# Computed density of states near the Fermi level and distance to the site's neighbours of point defects in crystals that contain copper

For 15 point defects in crystals that contain copper, the density of states near the Fermi level and distance to the site's neighbours were calculated with PBEsol using the unnamed code, and the results are collected in the table.

| crystal | crystal structure | defect | DOS within 0.4 eV of the Fermi level (states/eV per atom) | mean distance to neighbours (Å) |
|---|---|---|---|---|
| CuPt7 | Fm-3m | Ag-doped, cell of 32 atoms | 1.17 | 2.793 |
| Hf2Cu | I4/mmm | 25% Zr, −0.8% biaxial strain in the (001) plane | 0.63 | 2.997 |
| TiAl2NiCu4 | Pmmm | 25% Ge, +1% biaxial strain in the (010) plane | 0.57 | 2.671 |
| Cu3Pd | R-3m | 11.1% Zn, −1% biaxial strain in the (111) plane | 0.33 | 2.551 |
| Al5Cu3Ru2 | C2/m | 10% Ge | 0.31 | 2.738 |
| CuSn | NiAs type | 6.25% In | 0.29 | 2.698 |
| ScCuSi | P-62m | Ti-doped, cell of 27 atoms | 0.29 | 2.933 |
| CuAg5Sn2 | Pm | 20% Au | 0.26 | 2.926 |
| Cu5AgSn2 | Pmm2 | Li-doped, cell of 32 atoms | 0.26 | 2.791 |
| Cu3Sn | P6_3/mmc | Ag-doped, cell of 24 atoms | 0.26 | 2.748 |
| InCu3O2 | R-3m | Ni-doped, cell of 24 atoms | 0.21 | 1.822 |
| Al6Ni2CuPt | P3m1 | Si-doped, cell of 30 atoms | 0.21 | 2.395 |
| Sr2Cu3O5 | Cmmm | In-doped, cell of 40 atoms | 0.21 | 2.067 |
| CaCuO2 | P4/mmm | In-doped, cell of 32 atoms | 0.15 | 2.036 |
| CuAsS | Pnma | 12.5% P | 0.11 | 2.298 |

Across the table, the distance to the site's neighbours was generally larger for crystals whose density of states near the Fermi level was higher. TiAl2NiCu4 with 25% Ge did not follow this tendency. Its density of states near the Fermi level was higher than that of CuAg5Sn2 with 20% Au (0.57 states/eV per atom against 0.26 states/eV per atom), yet its distance to the site's neighbours was smaller, at 2.671 Å against 2.926 Å.